The static permittivity, lattice parameter a and refractive index of crystals of space group R-3 that contain iodine

The following table gives calculated values for 6 crystals of space group R-3 that contain iodine: the static permittivity, lattice parameter a and refractive index, obtained with PBE+D3(BJ) in VASP.

\begin{tabular}{lrrr}
\hline
crystal & static relative permittivity & a (Å) & long-wavelength refractive index \\
\hline
BiI3 & 13.3 & 7.525 & 2.6 \\
SbI3 & 16.1 & 7.390 & 2.8 \\
YI3 & 7.5 & 7.433 & 2.1 \\
PI3 & 10.3 & 7.000 & 2.7 \\
AsI3 & 19.1 & 7.081 & 2.9 \\
LaI3 & 7.4 & 7.849 & 2.1 \\
\hline
\end{tabular}

- The largest lattice parameter a belongs to LaI3, at 7.849 Å. The smallest lattice parameter a belongs to PI3, at 7.000 Å.
- On the whole, the lattice parameter a and the refractive index move in opposite directions: where the lattice parameter a is larger, the refractive index is mostly lower.
- An exception can be seen in BiI3 and YI3. With a lattice parameter a of 7.525 Å against 7.433 Å, BiI3 has the larger lattice parameter a, and still its refractive index is higher: 2.6 against 2.1 for YI3.
- Going down the group in the series PI3 7.000 Å, AsI3 7.081 Å, SbI3 7.390 Å, BiI3 7.525 Å, the lattice parameter a rises without interruption.